# Volume per atom, formation energy, density and Fermi velocity: results for crystals of four elements

This table covers 10 crystals of four elements. Listed are volume per atom, formation energy, density and Fermi velocity, calculated at the PBE+rVV10L level with VASP.

| crystal | structure | volume per atom (Å³) | formation energy (eV/atom) | density (g/cm³) | mean Fermi velocity (×10⁵ m/s) |
|---|---|---|---|---|---|
| ZnCrTlFe | P4mm | 15.75 | 0.47 | 9.95 | 2.598 |
| ZnCrInFe | P4mm | 15.14 | 0.28 | 7.90 | 2.667 |
| ZrVMnOs | F-43m | 14.79 | -0.24 | 10.87 | 3.718 |
| HfVMnOs | F-43m | 14.60 | -0.31 | 13.49 | 3.791 |
| HfCoNiRu | F-43m | 14.09 | -0.15 | 11.70 | 1.911 |
| TaCoNiRu | F-43m | 13.51 | -0.03 | 12.28 | 1.624 |
| ZnCrGaFe | P4mm | 13.29 | 0.08 | 7.59 | 2.637 |
| ZnCrAlFe | P4mm | 13.24 | 0.04 | 6.28 | 2.382 |
| TiCoNiRu | F-43m | 12.83 | -0.17 | 8.63 | 1.550 |
| CoNiCuRu | F-43m | 12.13 | 0.28 | 9.66 | 1.593 |

Crystals with a higher Fermi velocity mostly have a larger volume per atom as well. Compare HfVMnOs and ZnCrTlFe: HfVMnOs has the higher Fermi velocity (3.791 ×10⁵ m/s, 2.598 ×10⁵ m/s), yet its volume per atom of 14.60 Å³ is smaller than that of ZnCrTlFe, 15.75 Å³. Another exception: ZnCrGaFe has a higher Fermi velocity than HfCoNiRu (2.637 ×10⁵ m/s versus 1.911 ×10⁵ m/s), while its volume per atom is smaller (13.29 Å³ versus 14.09 Å³). Values of Fermi velocity range from 1.550 ×10⁵ m/s for TiCoNiRu to 3.791 ×10⁵ m/s for HfVMnOs.

Not every crystal here is known to be makeable, since calculations of this kind do not show that. Some exist only on paper.